A table of band gaps for crystals of three elements

The table below collects the band gaps for 12 crystals of three elements, computed with PBE+D3(BJ) in VASP 6.6.1. Unlike the other columns, the mean atomic mass follows from the formula alone.

\begin{tabular}{lrrr}
\hline
crystal & structure & mean atomic mass (u) & band gap (eV) \\
\hline
InB3N4 & P-43m & 25.4 & 3.425 \\
Bi3SbI12 & R3 & 142.0 & 2.148 \\
SbAsI6 & R3 & 119.8 & 1.875 \\
K2AuF5 & Cmcm & 46.3 & 0.678 \\
InSb3S6 & R3m & 67.2 & 0.421 \\
Hf4Se7S & Cm & 108.2 & 0.292 \\
Bi4Te5Se & P2/m & 155.3 & 0.165 \\
Ti2TeSe3 & P-3m1 & 76.7 & 0.000 \\
HfVSe4 & P2/m & 90.9 & 0.000 \\
TaW3S8 & P-6m2 & 82.4 & 0.000 \\
Hf2TeSe3 & P-3m1 & 120.2 & 0.000 \\
TaBi2Se3 & P3m1 & 139.3 & 0.000 \\
\hline
\end{tabular}

There is no obvious connection in this table between the mean atomic mass of a crystal and its band gap. Look at SbAsI6 and Hf2TeSe3. Their mean atomic mass is nearly the same (119.8 u, 120.2 u), but the band gap is not: 1.875 eV for SbAsI6, 0.000 eV for Hf2TeSe3.

Band gaps from PBE+D3(BJ) usually come out smaller than measured ones.